Crystals of space group Cm compared by mean nearest-neighbour distance and Young's modulus

Below are calculated values of mean nearest-neighbour distance and Young's modulus for 12 crystals of space group Cm. The calculations used PET-OMAD-S in UPET 0.3.1.

<table>
<tr><th>crystal</th><th>mean nearest-neighbour distance (Å)</th><th>Young's modulus (GPa)</th></tr>
<tr><td>Nb4C4N</td><td>2.14</td><td>407.7</td></tr>
<tr><td>Y2ScInN4</td><td>2.30</td><td>246.1</td></tr>
<tr><td>MgHfAl4N6</td><td>1.91</td><td>222.2</td></tr>
<tr><td>Al2GaIn3N6</td><td>1.96</td><td>183.2</td></tr>
<tr><td>YAl2Ga3N6</td><td>1.93</td><td>182.1</td></tr>
<tr><td>Ge7Sn3C2</td><td>2.28</td><td>89.8</td></tr>
<tr><td>AlInSbP</td><td>2.52</td><td>64.2</td></tr>
<tr><td>Zn2Cd2TeSe3</td><td>2.53</td><td>49.7</td></tr>
<tr><td>ZnCd4Se3S2</td><td>2.49</td><td>48.7</td></tr>
<tr><td>ScNbGe2Te8</td><td>2.74</td><td>43.6</td></tr>
<tr><td>Mg2ZnCdTe4</td><td>2.71</td><td>36.6</td></tr>
<tr><td>GeSn3Pb3</td><td>2.79</td><td>36.3</td></tr>
</table>

Sorting by mean nearest-neighbour distance roughly sorts by Young's modulus in the opposite direction. The match is not exact. Compare Y2ScInN4 with YAl2Ga3N6. The mean nearest-neighbour distance of Y2ScInN4 is larger, at 2.30 Å versus 1.93 Å. Its Young's modulus, at 246.1 GPa versus 182.1 GPa, is higher all the same. Nb4C4N too goes against the tendency when set beside MgHfAl4N6. It has the larger mean nearest-neighbour distance of the two, 2.14 Å compared with 1.91 Å for MgHfAl4N6. Its Young's modulus, 407.7 GPa, is higher than the 222.2 GPa found for MgHfAl4N6. The mean nearest-neighbour distance is largest for GeSn3Pb3, with 2.79 Å. It is smallest for MgHfAl4N6, with 1.91 Å. The mean nearest-neighbour distance hardly separates Y2ScInN4 (2.30 Å) from Ge7Sn3C2 (2.28 Å). The Young's modulus does, with 246.1 GPa against 89.8 GPa.